The table below lists the maximum atomic spin moment and gap between filled and empty levels of 8 point defects in crystals that contain tin, calculated with LAK in VASP. Before these calculations, all structures were relaxed with PBE.

| crystal | crystal structure | defect | max. spin moment of an atom (μB) | gap between filled and empty levels (eV) |
|---|---|---|---|---|
| Mg2GeSnO6 | R3 | Sb-doped, cell of 40 atoms | 0.245 | 0.219 |
| GeSnS4 | – | Ge vacancy, sheet, cell of 23 atoms | 0.421 | 1.099 |
| Mg4GeSnO8 | P3m1 | Ag-doped, cell of 28 atoms | 0.476 | 0.000 |
| MgSn2O3 | P2_1/m | Au-doped, cell of 24 atoms | 0.507 | 0.959 |
| Ge5SnN8 | F-43m | Ge vacancy (6-fold site), cell of 27 atoms | 0.527 | 0.000 |
| SiGeSnN4 | Pm | Sn vacancy (site 1 of 2), cell of 27 atoms | 0.622 | 0.700 |
| Sn3N4 | P6_3/m | Sn vacancy, cell of 27 atoms | 0.759 | 0.032 |
| Sn2SeS3 | Ima2 | Fe-doped, cell of 24 atoms | 2.216 | 0.506 |

No clear relation between the gap between filled and empty levels and the maximum atomic spin moment was found in this table.